## Net spin moment per atom, density and mean nearest-neighbour distance of crystals of two elements, calculated values

Calculations with PBE in VASP supply the net spin moment per atom, density and mean nearest-neighbour distance of the 9 crystals of two elements shown below.

| crystal | structure | net moment per atom (μB) | density (g/cm³) | mean nearest-neighbour distance (Å) |
|---|---|---|---|---|
| Cr2F5 | C2/c | 1.00 | 3.5 | 1.940 |
| GdB6 | Pm-3m | 0.97 | 5.3 | 1.836 |
| Mn5Si3 | P6_3/mcm | 1.42 | 6.1 | 2.393 |
| FeB | I4_1/amd | 0.68 | 6.9 | 1.968 |
| CrSb2 | Pnn2 | 0.00 | 7.1 | 2.699 |
| Mn2As | P4/nmm | 1.67 | 7.5 | 2.441 |
| Ni5Cu3 | I4/mmm | 0.23 | 8.9 | 2.506 |
| Ni3Pt | Pmmm | 0.59 | 12.6 | 2.508 |
| FeAu | R-3m | 1.45 | 13.7 | 2.767 |

Crystals with a larger mean nearest-neighbour distance tend, on the whole, to have a higher density as well. Compare CrSb2 and Ni5Cu3: the mean nearest-neighbour distance is larger for CrSb2 (2.699 Å against 2.506 Å), whereas the density of CrSb2 is lower (7.1 g/cm³ against 8.9 g/cm³). This does not follow the tendency. The mean nearest-neighbour distance ranges from 1.836 Å for GdB6 to 2.767 Å for FeAu.